## Computed values for films that contain lanthanum: mean nearest-neighbour distance, density of states near the Fermi level, surface energy and work function

Using the unnamed code with PBEsol, the mean nearest-neighbour distance, density of states near the Fermi level, surface energy and work function were calculated for 18 films that contain lanthanum, and the results are gathered in the table.

| crystal | crystal structure | film | mean nearest-neighbour distance (Å) | DOS within 0.2 eV of the Fermi level (states/eV per atom) | surface energy (J/m²) | work function (eV) |
|---|---|---|---|---|---|---|
| La2BiTe(110) | I4_1/amd | 9.2 Å | 3.173 | 0.60 | 0.9 | 3.2 |
| La4InTe3(100) | I4/mmm | 12.8 Å | 3.144 | 0.46 | 0.6 | 3.2 |
| LaScSb(100) | I4/mmm | 4.5 Å | 3.023 | 1.84 | 1.1 | 3.1 |
| LaAs(001) | rock salt | 15.3 Å | 3.011 | 0.07 | 0.7 | 3.8 |
| La2Al2I(11-20) | P6_3/mmc | 4.4 Å | 2.927 | 1.08 | 1.0 | 3.3 |
| LaAg2(110) | Imma | 10.0 Å | 2.875 | 0.87 | 1.1 | 3.3 |
| LaYAl6(11-20) | P-6m2 | 9.6 Å | 2.818 | 0.58 | 1.3 | 3.6 |
| LaSi(010) | Pnma | 7.9 Å | 2.743 | 0.78 | 1.0 | 2.9 |
| LaTiAl4(11-20) | P6/mmm | 6.7 Å | 2.738 | 0.69 | 1.3 | 4.0 |
| LaMg2Zn2(100) | I4/mmm | 6.5 Å | 2.720 | 0.91 | 1.0 | 3.4 |
| La2Al2GaAs(010) | Imm2 | 8.7 Å | 2.682 | 0.60 | 1.1 | 3.2 |
| LaTiGe2(001) | Cmcm | 4.1 Å | 2.677 | 1.41 | 1.4 | 3.3 |
| LaMnSi2(001) | Cmcm | 4.0 Å | 2.543 | 0.73 | 1.6 | 3.6 |
| LaIrP(110) | I4_1md | 7.3 Å | 2.520 | 0.49 | 1.2 | 3.5 |
| LaRu2As2(100) | I4/mmm | 4.2 Å | 2.511 | 0.93 | 1.4 | 3.8 |
| La2Ni2Sn(100) | P4/mbm | 3.7 Å | 2.502 | 1.10 | 1.2 | 2.4 |
| LaRhSi(001) | P2_13 | 12.7 Å | 2.499 | 0.66 | 1.5 | 3.3 |
| LaNi2P2(100) | I4/mmm | 4.0 Å | 2.322 | 0.59 | 1.5 | 3.5 |

Broadly, crystals with a larger mean nearest-neighbour distance tend to have a lower surface energy. Not every crystal follows this pattern. Compare LaYAl6(11-20) and La2Al2GaAs(010), whose mean nearest-neighbour distance values are 2.818 Å and 2.682 Å, respectively. Although the mean nearest-neighbour distance of LaYAl6(11-20) is larger, its surface energy (1.3 J/m²) is higher than that of La2Al2GaAs(010) (1.1 J/m²). LaScSb(100) and LaAs(001) have nearly the same mean nearest-neighbour distance (3.023 Å and 3.011 Å), yet their surface energy values differ clearly, at 1.1 J/m² and 0.7 J/m². Among these crystals, La2BiTe(110) has the largest mean nearest-neighbour distance at 3.173 Å, while LaNi2P2(100) has the smallest at 2.322 Å.